### A look at electron–phonon coupling constant, shear modulus and elastic constant C11 across crystals that contain aluminium

We calculated electron–phonon coupling constant, shear modulus and elastic constant C11 for 12 crystals that contain aluminium with PBEsol, using the unnamed plane-wave code, and put the results in the table below.

| crystal | structure | electron–phonon coupling λ | shear modulus (GPa) | C11 (GPa) |
|---|---|---|---|---|
| TiAlMo2C2 | P6_3/mmc | 0.46 | 140 | 411 |
| NbAlWC | P-6m2 | 0.36 | 130 | 361 |
| AlGaRu2 | P4/mmm | 0.37 | 112 | 338 |
| Ti3VAl2N2 | P3m1 | 0.35 | 129 | 335 |
| ZrTaAlC | P6_3mc | 0.23 | 118 | 327 |
| TiAlWMo | P4mm | 0.23 | 96 | 312 |
| NbAl5Co4 | P4/mmm | 0.12 | 111 | 310 |
| TiAl2Ir | I-4m2 | 0.71 | 71 | 240 |
| Al2CuRh | P3m1 | 0.41 | 51 | 205 |
| TiTaNbAl5 | P4/mmm | 0.19 | 76 | 195 |
| Ti2AlCu | P4mm | 0.66 | 63 | 192 |
| Ti2AlCu | P4/mmm | 0.34 | 64 | 182 |

The range of electron–phonon coupling constant runs from 0.12 for NbAl5Co4 up to 0.71 for TiAl2Ir. Sorting by electron–phonon coupling constant doesn't put shear modulus in any recognisable order here.